# Crystals that contain aluminium: calculated mean nearest-neighbour distance and density

This table reports calculated mean nearest-neighbour distance and density for 12 crystals that contain aluminium. The calculations used PBE in Quantum ESPRESSO. Mean atomic masses were determined from the formulas and are not computed results.

```
crystal      structure  mean nearest-neighbour distance (Å)  density (g/cm³)  mean atomic mass (u)
CrAl3O6             R3                                 1.89             4.18                  22.9
Sc3AlN4          Pm-3m                                 2.22             4.16                  27.2
Al2InBN4            Pm                                 1.76             4.58                  29.5
AlCo4SiO8        F-43m                                 1.81             5.01                  29.9
YScAlN3           I4mm                                 2.07             4.68                  33.8
Ti2AlCu         P4/mmm                                 2.73             5.08                  46.6
TiAlCoNi          Pmmm                                 2.51             6.34                  48.1
Al2In2AsP3        Pmm2                                 2.45             3.89                  56.4
HfNbAlC          P-6m2                                 2.40             8.28                  77.6
AlGa5Sb6          P3m1                                 2.69             5.09                  92.2
AlGa3In3Sb7        R3m                                 2.73             5.19                 102.4
TaAlRu2         P4/mmm                                 2.67            11.50                 102.5
```

- In most cases, the mean atomic mass is higher where the mean nearest-neighbour distance is larger.
- The tendency does not hold for Ti2AlCu relative to HfNbAlC: with 2.73 Å against 2.40 Å, Ti2AlCu has the larger mean nearest-neighbour distance, but its mean atomic mass of 46.6 u is lower than that of HfNbAlC, 77.6 u.
- Another exception is found in CrAl3O6 relative to Al2InBN4: the mean nearest-neighbour distance is larger for CrAl3O6 (1.89 Å versus 1.76 Å), whereas the mean atomic mass is lower for CrAl3O6 (22.9 u versus 29.5 u).